The following table covers 6 crystals of three elements. It shows their calculated effective hole mass, minimum direct gap and effective electron mass, obtained with RPBE in GPAW 26.7.0. The crystal structures were relaxed beforehand with LDA, a different method from the one used for these values. The mean atomic mass is not a calculated result. It follows directly from the formula of each crystal.

| crystal | structure | hole mass (mₑ) | minimum direct gap (eV) | mean atomic mass (u) | electron mass (mₑ) |
|---|---|---|---|---|---|
| AlIn3O6 | R3 | 2.848 | 2.20 | 46.7 | 0.23 |
| Si2CO6 | C2 | 2.784 | 6.86 | 18.2 | 0.55 |
| Cs4BrCl3 | Pmmm | 1.171 | 5.04 | 89.7 | 0.53 |
| Rb4BrCl3 | Pmmm | 1.085 | 5.21 | 66.0 | 0.35 |
| MgZn2O3 | Imm2 | 0.731 | 1.66 | 33.8 | 0.25 |
| MgZn2Se3 | Imm2 | 0.345 | 2.03 | 65.3 | 0.15 |

Most crystals with a larger effective electron mass also have a larger minimum direct gap. This is a tendency, not a strict rule. The tendency does not hold everywhere. Take Cs4BrCl3 and Rb4BrCl3. The effective electron mass of Cs4BrCl3 is 0.53 mₑ and that of Rb4BrCl3 is 0.35 mₑ, so Cs4BrCl3 has the larger effective electron mass. Even so, the minimum direct gap of Cs4BrCl3 is smaller than that of Rb4BrCl3, 5.04 eV compared with 5.21 eV. Si2CO6 has the largest minimum direct gap in the table, 6.86 eV. At the other end, MgZn2O3 has the smallest minimum direct gap, 1.66 eV.